For 18 crystals that contain thallium, density of states near the Fermi level, formation energy and mean nearest-neighbour distance were calculated with PBEsol, using GPAW. The results are tabulated below.

```
crystal,DOS within 0.2 eV of the Fermi level (states/eV per atom),formation energy (eV/atom),mean nearest-neighbour distance (Å)
TlH2F (P4/mmm),0.09,-0.316,1.9900
Na2TlWF6 (Fm-3m),1.46,-1.882,2.3066
K2TlWF6 (Fm-3m),1.54,-2.042,2.3284
Cs2TlWF6 (Fm-3m),1.61,-2.126,2.3521
TlCu2S2 (I4/mmm),0.55,-0.279,2.5131
Cr2Tl (I4/mmm),0.93,0.530,2.5367
AlTlCu (Fmmm),0.37,0.125,2.6681
CsTlH2 (R-3m),0.18,0.139,2.6956
ZnTlPt2 (P4/mmm),0.45,-0.199,2.7132
LiTlCuAu (F-43m),0.27,-0.184,2.7471
AlTlAs2 (P4/mmm),0.39,0.046,2.7825
Y2TlP3 (P-6m2),0.28,-0.804,2.8009
TlP (CsCl type),0.61,0.518,3.0207
Li3MgTl4 (P-4m2),0.43,-0.137,3.0491
TlAs (CsCl type),0.60,0.300,3.1096
MgTl (CsCl type),0.37,-0.097,3.1224
TlSb2 (P6/mmm),0.49,0.059,3.1647
CaLiTl2 (F-43m),0.57,-0.263,3.1783
```

Cs2TlWF6 has the highest density of states near the Fermi level, 1.61 states/eV per atom. TlH2F has the lowest, 0.09 states/eV per atom. Sorting by density of states near the Fermi level gives no recognisable pattern in formation energy.